Table of volume per atom and density for crystals that contain oxygen

For 11 crystals that contain oxygen, the volume per atom and density were calculated with PBE, using the unnamed plane-wave code, and are given in the following table. Mean atomic masses are included for reference. They are fixed by the formula and are not calculated quantities.

| crystal | structure | volume per atom (Å³) | density (g/cm³) | mean atomic mass (u) |
|---|---|---|---|---|
| InSbO2 | P6/mmm | 20.6 | 5.4 | 67 |
| CaO | I4/mcm | 18.8 | 2.5 | 28 |
| Mg3CdSe2O2 | P-4m2 | 18.6 | 4.2 | 47 |
| GeSn2O3 | Pmn2_1 | 18.2 | 5.4 | 60 |
| La2O3 | P-3m1 | 16.6 | 6.5 | 65 |
| MgZn4O | I4/m | 15.0 | 5.6 | 50 |
| Zn4SO3 | P-4m2 | 14.0 | 5.1 | 43 |
| ZnBe2SO3 | Cm | 14.0 | 2.8 | 23 |
| MgO | P6_3mc | 12.2 | 2.7 | 20 |
| CuO | NiAs type | 9.7 | 6.8 | 40 |
| BO | P6/mmm | 7.2 | 3.1 | 13 |

The density and the mean atomic mass tend to rise together across the table. A counterexample is provided by CuO and InSbO2. The density is 6.8 g/cm³ for CuO and 5.4 g/cm³ for InSbO2, so that of CuO is higher. The mean atomic mass is 40 u for CuO and 67 u for InSbO2, so that of CuO is lower. The lower density of InSbO2 follows from the space its atoms take up. Its volume per atom is 20.6 Å³, against 9.7 Å³ for CuO, and this outweighs the greater mean atomic mass of InSbO2. With respect to the density, the extremes are CuO at 6.8 g/cm³ and CaO at 2.5 g/cm³.